# Calculated densities of states near the Fermi level of crystals of space group I-4m2 that contain selenium

Calculations with PBEsol in GPAW 26.7.0 give the densities of states near the Fermi level of the 9 crystals of space group I-4m2 that contain selenium listed here. Unlike the other columns, the mean atomic mass is not calculated but taken from the formula of each crystal.

| crystal | mean atomic mass (u) | DOS within 0.2 eV of the Fermi level (states/eV per atom) |
|---|---|---|
| LiIn2BiSe2 | 100.6 | 0.11 |
| InGeBiSe4 | 101.8 | 0.21 |
| ZrTiSe4 | 75.8 | 0.26 |
| GaGeBiSe4 | 95.3 | 0.30 |
| ScBSe3 | 58.5 | 0.31 |
| InGeSbSe4 | 89.3 | 0.23 |
| ScGaGeSe4 | 71.9 | 0.30 |
| ZrSeSN2 | 46.1 | 0.53 |
| GaInGeSe4 | 81.9 | 0.29 |

The density of states near the Fermi level and the mean atomic mass broadly move in opposite directions: where the density of states near the Fermi level is higher, the mean atomic mass is mostly lower. The trend does not hold everywhere. Compared with ZrTiSe4, GaGeBiSe4 has a higher density of states near the Fermi level (0.30 states/eV per atom against 0.26 states/eV per atom), but its mean atomic mass is higher (95.3 u against 75.8 u).

On average, the density of states near the Fermi level is 0.21 states/eV per atom for the 4 crystals that contain indium and 0.34 states/eV per atom for the rest. The density of states near the Fermi level ranges from 0.11 states/eV per atom for LiIn2BiSe2 to 0.53 states/eV per atom for ZrSeSN2.